# Worked example with crystals that contain lithium: minimum direct gaps

In this example, VASP and G0W0@PBE were used to calculate the minimum direct gaps for 10 crystals that contain lithium, and the results are collected in the table below. One detail to keep in mind is that the crystal structures were relaxed with r2SCAN before these calculations were made. Strictly speaking, the mean atomic mass is not a result of these calculations but a value that follows from the formula.

```
crystal     structure  mean atomic mass (u)  minimum direct gap (eV)
LiF          wurtzite                    13                     12.1
LiCl        rock salt                    21                      9.0
Li2O     antifluorite                    10                      8.0
Li3N         P6_3/mmc                     9                      3.2
Li3P         P6_3/mmc                    13                      3.0
Li3As        P6_3/mmc                    24                      2.7
Li3Sb        P6_3/mmc                    36                      2.6
LiNbO2       P6_3/mmc                    33                      2.4
LiCoO2           R-3m                    24                      2.0
Li2CuSb         F-43m                    50                      1.3
```

Looking down the column, LiF has the largest minimum direct gap in the table (12.1 eV), while Li2CuSb has the smallest (1.3 eV). One trend stands out: when the minimum direct gap is larger, the mean atomic mass is in most cases lower. Exceptions do occur, such as LiF compared with Li3N. With 12.1 eV against 3.2 eV, LiF has the larger minimum direct gap, but its mean atomic mass (13 u) is higher than that of Li3N (9 u). Likewise, comparing Li3Sb and LiCoO2 shows that the tendency does not always hold. The minimum direct gap is larger for Li3Sb (2.6 eV) than for LiCoO2 (2.0 eV), but the mean atomic mass is higher for Li3Sb (36 u) than for LiCoO2 (24 u).